The table below gives change in volume per atom, density of states near the Fermi level and distance to the site's neighbours for 10 point defects in crystals that contain silicon, all calculated with PBEsol using the unnamed plane-wave code.

```
crystal,crystal structure,defect,change in volume (%),DOS within 0.4 eV of the Fermi level (states/eV per atom),mean distance to neighbours (Å)
YRu2Si2,I4/mmm,"Ce-doped, cell of 25 atoms",0.35,0.741,3.21
Ti2SiGe,P2_1/m,"Hf-doped, cell of 32 atoms",1.02,0.445,2.67
Ti5Si3,P6_3/mcm,"Nb-doped, cell of 48 atoms",0.37,0.689,2.61
VCo2WSi2,Pmc2_1,25% Ni,0.42,0.726,2.58
WMoSi4,C2/m,25% Fe,-1.29,0.172,2.56
Ni3PdSi4,Pm,"Fe-doped, cell of 32 atoms",-0.13,0.295,2.49
Si2Ge7Sn,R3m,"P-doped, cell of 30 atoms",-0.32,0.163,2.42
Hf2Ni2Si3,Cmcm,"As-doped, cell of 28 atoms",0.68,0.429,2.39
NbSiC2,P3m1,"P-doped, cell of 36 atoms",2.11,0.384,2.37
Si3Ge4C3,R3m,"Al-doped, cell of 30 atoms",0.10,0.205,2.07
```

As a rule, the higher the density of states near the Fermi level, the larger the distance to the site's neighbours, although the trend is not strict. As-doped Hf2Ni2Si3 does not fit the trend. Compared with WMoSi4 with 25% Fe, its density of states near the Fermi level is higher (0.429 states/eV per atom against 0.172 states/eV per atom), while its distance to the site's neighbours is smaller (2.39 Å against 2.56 Å). Of all entries, Ce-doped YRu2Si2 has the largest distance to the site's neighbours, at 3.21 Å, and Al-doped Si3Ge4C3 has the smallest, at 2.07 Å.